**Minimum direct gaps across crystals of space group I4/mcm, as calculated**

Using HSE06 as implemented in the unnamed plane-wave code, we computed the minimum direct gaps of 7 crystals of space group I4/mcm, and the table shows them side by side. These calculations start from structures that had already been relaxed with r2SCAN. No calculation is behind the mean atomic mass. The formula of each crystal determines it.

```
crystal  mean atomic mass (u)  minimum direct gap (eV)
InTlTe2                   144                    1.203
InTe                      121                    0.378
InTlSe2                   119                    1.210
InTlS2                     96                    1.490
GaBiO3                     65                    2.624
ScBiO3                     60                    2.217
AlBiO3                     57                    2.715
```

Crystals with a larger minimum direct gap tend to have a lower mean atomic mass. The rule does not hold for every pair. InTlTe2 has a larger minimum direct gap than InTe (1.203 eV against 0.378 eV), yet a higher mean atomic mass (144 u against 121 u).